We calculate the band gap and mean nearest-neighbour distance of 9 films that contain gallium with r2SCAN in VASP, and the following table reports the results.

```
crystal            crystal structure   film  band gap (eV)  mean nearest-neighbour distance (Å)
MgGaIn2(110)                   I-4m2  8.8 Å            0.0                                3.054
AgGaS2(110)                    I-42d  8.0 Å            2.1                                2.297
GaCuS2(110)                    I-42d  7.5 Å            1.8                                2.231
Ga2InSb3(100)                  I-4m2  8.9 Å            0.7                                2.685
Al2Ga3As5(100)                 I-4m2  8.0 Å            1.4                                2.433
AlGa2As3(010)                 Cmc2_1  3.5 Å            2.4                                2.395
AlGa2P3(100)                      C2  5.8 Å            0.8                                2.333
Ga2In2SbAs3(010)                  Cm  8.4 Å            1.2                                2.528
Ga2InSbAs2(11-20)               P3m1  4.3 Å            1.7                                2.479
```

Crystals with a larger mean nearest-neighbour distance mostly have a smaller band gap. One exception concerns Ga2InSbAs2(11-20) and AlGa2P3(100): Ga2InSbAs2(11-20) has the larger mean nearest-neighbour distance, 2.479 Å compared with 2.333 Å, but its band gap, 1.7 eV, is larger than the 0.8 eV of AlGa2P3(100). The band gap spans a range from 0.0 eV for MgGaIn2(110) to 2.4 eV for AlGa2As3(010). The 4 crystals that contain indium have a mean band gap of 0.9 eV, the others one of 1.7 eV.